## Computed values of minimum direct gap and ionisation energy for films that contain zinc

The following table gives 8 films that contain zinc together with their minimum direct gap and ionisation energy, as obtained from vdW-DF-cx calculations run in SIESTA. Before these calculations, the structures had been relaxed with another method, PBEsol.

```
crystal           crystal structure   film  minimum direct gap (eV)  ionisation energy (eV)
MgZnO2(010)                    C2/m  4.5 Å                    0.292                   4.043
NaZnAs(100)                  P4/nmm  4.1 Å                    0.692                   3.149
Zn3Hg2SeS4(010)                Imm2  7.9 Å                    1.218                   5.383
MgZnSe2(10-10)               P6_3mc  7.1 Å                    1.789                   5.992
ZnGeN2(010)                  Pna2_1  6.4 Å                    1.820                   5.888
MgZn3O4(010)                     Cm  8.1 Å                    1.883                   5.889
Zn4CdSe5(100)                 I-4m2  6.1 Å                    1.990                   5.518
MgZn2CdS4(11-20)                R3m  5.9 Å                    2.716                   5.921
```

At one end of the range is MgZnSe2(10-10), whose ionisation energy is highest in the table at 5.992 eV, and at the other end is NaZnAs(100), whose ionisation energy is lowest, at 3.149 eV. A higher ionisation energy and a larger minimum direct gap tend to go together in these crystals, even if not every crystal fits the pattern. Look at MgZnSe2(10-10) and Zn4CdSe5(100) to see that the rule is not strict: MgZnSe2(10-10) has a higher ionisation energy (5.992 eV against 5.518 eV), but a smaller minimum direct gap (1.789 eV against 1.990 eV).